## Calculated densities of states near the Fermi level for crystals of three elements

For this comparison I took 9 crystals of three elements and calculated their densities of states near the Fermi level with r2SCAN+rVV10, using VASP. Before these calculations, I had relaxed the crystal structures with PBE+D3(BJ). I include the mean atomic mass for reference. It depends only on the formula.

```
crystal    structure  mean atomic mass (u)  DOS within 0.2 eV of the Fermi level (states/eV per atom)
TaSn2Se6       P-3m1                  99.1                                                       0.26
Re2SeS3           Cm                  91.3                                                       0.27
Ga4Te3Se3       P2/m                  89.9                                                       0.27
Sn2SeS3         P3m1                  68.8                                                       0.29
YCI             C2/m                  75.9                                                       0.29
Ta2WS6            Cm                  82.0                                                       0.51
Fe4Te3S         I4mm                  79.8                                                       0.59
TaSn2Te6       P-3m1                 131.6                                                       0.59
VGaTe4         P-6m2                 105.2                                                       0.64
```

VGaTe4 has the highest density of states near the Fermi level here (0.64 states/eV per atom), while TaSn2Se6 sits at the other end with 0.26 states/eV per atom. The density of states near the Fermi level tells me little about the mean atomic mass here. The two do not seem to be related in any clear way. If I separate the 4 crystals that contain selenium from the others, their mean density of states near the Fermi level comes to 0.27 states/eV per atom, compared with 0.52 states/eV per atom.